Calculated values of elastic constant C33, elastic constant C13 and minimum optical phonon frequency for a set of crystals of space group P3m1

For this table we calculated the elastic constant C33, elastic constant C13 and minimum optical phonon frequency of 16 crystals of space group P3m1, using PET-OMAD-S as implemented in UPET. The mean atomic mass is not a calculated result. It follows directly from the formula.

```
crystal     C33 (GPa)  mean atomic mass (u)  C13 (GPa)  min. optical phonon at Γ (cm⁻¹)
InAgAu2        162.60                   154     101.67                            51.51
CdHg3Se2S2      85.10                   117      39.12                            19.48
ZnCd3Te4        77.19                   114      27.00                            25.32
HfMoN          397.96                    96     157.48                           109.03
Zn2Cd4TeS5     100.87                    72      41.24                            23.17
TaGaC2         232.14                    69     103.02                            34.77
Zn3Cd3TeS5     110.28                    68      41.76                            20.21
HfMo2CN2       398.37                    68     256.89                           102.20
Mg3Zn3Se5S      99.62                    58      35.49                            26.14
NbMo2CN2       648.29                    54     198.46                           142.31
Ga6AsPN4       250.37                    48      75.33                            54.80
TiAlCu         221.06                    46      70.20                           100.98
Si5Ge2SnC4     280.32                    38      85.97                            52.45
Al2Ga4PN5      308.64                    36      90.36                            62.98
Si7Ge          184.39                    34      37.90                            65.81
GaB2PN2        507.03                    25      94.27                           164.69
```

Crystals with a higher elastic constant C33 tend to have a higher minimum optical phonon frequency as well, though not in every case. The trend does not hold for Si5Ge2SnC4 and TiAlCu. Si5Ge2SnC4 has a higher elastic constant C33 than TiAlCu (280.32 GPa and 221.06 GPa). Its minimum optical phonon frequency of 52.45 cm⁻¹ is still lower than the 100.98 cm⁻¹ of TiAlCu. A further case is TaGaC2 compared with Si7Ge. Here TaGaC2 has the higher elastic constant C33, 232.14 GPa against 184.39 GPa, and still its minimum optical phonon frequency (34.77 cm⁻¹) is lower than that of Si7Ge (65.81 cm⁻¹). Averaged over the 6 crystals that contain nitrogen, the minimum optical phonon frequency is 106.00 cm⁻¹. For the remaining crystals it is 41.98 cm⁻¹. The highest minimum optical phonon frequency in this set belongs to GaB2PN2 (164.69 cm⁻¹). The lowest belongs to CdHg3Se2S2 (19.48 cm⁻¹).